**Computed values of formation energy and mean nearest-neighbour distance for crystals that contain germanium**

For 11 crystals that contain germanium, the formation energy and mean nearest-neighbour distance were calculated with LAK, using VASP 6.6.1. The results are given in the table below. The mean atomic masses are obtained from the formulas, not from the calculations.

| crystal | formation energy (eV/atom) | mean atomic mass (u) | mean nearest-neighbour distance (Å) |
|---|---|---|---|
| Ge3C (P-4m2) | 0.5764 | 57 | 2.207 |
| Si2GeSnC2 (Imm2) | 0.4446 | 45 | 2.034 |
| Si2GeC (P3m1) | 0.4085 | 35 | 2.069 |
| GeSn2P4 (P2_1/m) | 0.2573 | 62 | 2.433 |
| SiGe2 (P-3m1) | 0.0259 | 58 | 2.426 |
| W2MoSi5Ge (Cm) | -0.1894 | 75 | 2.597 |
| CaNi2Ge2 (I4/mmm) | -0.4436 | 61 | 2.540 |
| Zr2SiGe (Pmmm) | -0.4953 | 71 | 2.763 |
| K2GeSnO4 (C2) | -1.7807 | 42 | 2.067 |
| ZrTiGe2O6 (Fm-3m) | -2.2189 | 38 | 2.142 |
| SiGeO4 (P-42_1m) | -2.3338 | 27 | 1.793 |

No clear connection between the formation energy and the mean atomic mass can be seen among these crystals.